Crystals of space group Fm-3m: calculated minimum direct gaps

The following table summarizes the minimum direct gaps of 8 crystals of space group Fm-3m, as calculated with GPAW at the GLLB-SC level. All calculations were performed on geometries previously relaxed with PBEsol. The values of the mean atomic mass follow from the formula of each crystal and are not computed quantities.

```
crystal     minimum direct gap (eV)  mean atomic mass (u)
Cs2AgSbI6                      1.73                125.69
Cs2InAgCl6                     2.30                 70.12
Cs3Sb                          2.91                130.12
Cs2AgBiBr6                     3.36                106.21
Ba2HfTiO6                      4.78                 59.70
Sr2CaWO6                       5.25                 49.52
Na2PtH6                        6.66                 27.46
Cs2KYCl6                       9.03                 60.65
```

The minimum direct gap ranges from 1.73 eV for Cs2AgSbI6 to 9.03 eV for Cs2KYCl6. A larger minimum direct gap is generally accompanied by a lower mean atomic mass, although the trend is not strict. An exception is found for Cs2KYCl6 and Sr2CaWO6. The minimum direct gap of Cs2KYCl6 is larger (9.03 eV against 5.25 eV), yet its mean atomic mass is higher (60.65 u against 49.52 u). The 3 crystals that contain silver have a mean minimum direct gap of 2.46 eV, compared with 5.73 eV for the others.